Calculations with PBE+U in VASP 6.6.1 were carried out for 11 crystals of space group Im-3m that contain fluorine, and the resulting lattice parameter a, formation energy and maximum atomic spin moment are tabulated below.

| crystal | a (Å) | formation energy (eV/atom) | max. spin moment of an atom (μB) |
|---|---|---|---|
| Ni3NF12 | 7.59 | −1.317 | 1.70 |
| Ni3PF12 | 7.63 | −2.378 | 1.72 |
| Ni3AsF12 | 7.73 | −2.195 | 1.72 |
| Ni3SbF12 | 7.86 | −2.272 | 1.73 |
| Ni3BiF12 | 7.99 | −2.068 | 1.72 |
| Na4ZnNi3F12 | 8.00 | −2.603 | 1.84 |
| Na4MnCu3F12 | 8.10 | −2.426 | 4.45 |
| Mn3BiF12 | 8.16 | −2.724 | 3.94 |
| Na4Mn3ZnF12 | 8.33 | −2.843 | 4.66 |
| Rb4MgMn3F12 | 8.53 | −3.154 | 4.67 |
| Cs4Fe3NiF12 | 8.62 | −2.702 | 3.79 |

Cs4Fe3NiF12 has the largest lattice parameter a of the table, 8.62 Å, and Ni3NF12 the smallest, 7.59 Å. The maximum atomic spin moment mostly increases along with the lattice parameter a. An exception is Cs4Fe3NiF12: its lattice parameter a is larger than that of Na4MnCu3F12 (8.62 Å against 8.10 Å), yet its maximum atomic spin moment is smaller (3.79 μB against 4.45 μB). Averaged over the 7 crystals that contain nickel, the lattice parameter a is 7.92 Å. Over the other crystals it is 8.28 Å.